This record gives calculated transverse speed of sound and bulk modulus for 14 crystals of space group Imm2 that contain arsenic. The calculations were run in UPET 0.3.1 with PET-MAD-S 1.6.

| crystal | transverse speed of sound (km/s) | bulk modulus (GPa) |
|---|---|---|
| Al5As2P3 | 3.898 | 74.00 |
| Ga3AsP2 | 3.175 | 71.86 |
| Al5As4P | 3.463 | 69.92 |
| AlGa2As2P | 3.124 | 68.72 |
| Ga3As2P | 2.951 | 66.94 |
| Al3In2As3P2 | 2.931 | 66.59 |
| Ga5As4P | 2.878 | 65.14 |
| Ga3SbAsP | 2.801 | 62.01 |
| Ga5Sb2As2P | 2.691 | 59.10 |
| In5As4P | 2.150 | 57.08 |
| GaIn2Sb2As | 1.839 | 56.28 |
| Ga2InSbAs2 | 2.376 | 54.26 |
| Ga3Sb2As | 2.477 | 53.39 |
| In5Sb2As3 | 2.012 | 49.54 |

The highest transverse speed of sound in the table belonged to Al5As2P3, at 3.898 km/s, and the lowest to GaIn2Sb2As, at 1.839 km/s. Crystals with a higher transverse speed of sound generally had a higher bulk modulus as well. Against the tendency, Ga3Sb2As shows a higher transverse speed of sound than In5As4P (2.477 km/s vs. 2.150 km/s), while its bulk modulus is lower (53.39 GPa vs. 57.08 GPa). Replacing one element by the next one down its group lowered the transverse speed of sound each time (Al5As4P 3.463 km/s, Ga5As4P 2.878 km/s, In5As4P 2.150 km/s). The 10 crystals that contain phosphorus had a mean transverse speed of sound of 3.006 km/s, the others one of 2.176 km/s.